**Crystals of space group Cmmm: calculated mean nearest-neighbour distance and density**

The table lists the mean nearest-neighbour distance and density of 11 crystals of space group Cmmm, as calculated at the r2SCAN level with the unnamed plane-wave code. The column for the mean atomic mass is given by the formula and does not depend on the calculations.

```
crystal       mean nearest-neighbour distance (Å)  mean atomic mass (u)  density (g/cm³)
FeNiCl4                                     2.412                    43             3.58
TaVO5                                       1.827                    45             4.33
BaCu3O4                                     2.029                    49             5.45
BaSr2Zr2SnO9                                2.227                    51             5.91
ZnGa2As2                                    2.642                    71             6.20
HfNb3O8                                     2.032                    49             6.72
NbBiO4                                      2.040                    61             7.17
Fe7Co                                       2.457                    56             8.07
LuGe2                                       2.732                   107             8.84
Nb2CuRu                                     2.752                    88             9.48
FeCoPt2                                     2.662                   126            15.36
```

The density and the mean atomic mass are found to rise together in most cases. Not every pair fits. For Fe7Co the density is 8.07 g/cm³ and the mean atomic mass is 56 u. For ZnGa2As2 they are 6.20 g/cm³ and 71 u. The mean atomic mass of Fe7Co is lower, although its density is higher. That ZnGa2As2 is less dense than Fe7Co while having heavier atoms is accounted for by the volume per atom alone. It is 18.99 Å³ for ZnGa2As2 and 11.57 Å³ for Fe7Co, and density is the mean atomic mass divided by this volume.